Calculated Fermi velocity and volume per atom of crystals of the Cu3Au type

Calculations with r2SCAN in GPAW gave the Fermi velocity and volume per atom of 8 crystals of the Cu3Au type, which are listed in the table.

```
crystal  mean Fermi velocity (×10⁵ m/s)  volume per atom (Å³)
ScGa3                             6.313                 16.97
GaIr3                             3.098                 14.26
MgHg3                            11.907                 22.46
Mg3Sn                             9.620                 22.07
AlPt3                             4.016                 14.81
V3Ag                              2.359                 14.43
MgAg3                            12.762                 17.55
LiAu3                             8.911                 16.59
```

The volume per atom was largest for MgHg3, with 22.46 Å³, and smallest for GaIr3, with 14.26 Å³. A larger volume per atom tended to go with a higher Fermi velocity. Against this, ScGa3 had a larger volume per atom than LiAu3 (16.97 Å³ and 16.59 Å³), while its Fermi velocity was lower (6.313 ×10⁵ m/s and 8.911 ×10⁵ m/s). The mean volume per atom was 20.69 Å³ for the 3 crystals that contain magnesium and 15.41 Å³ for all other entries.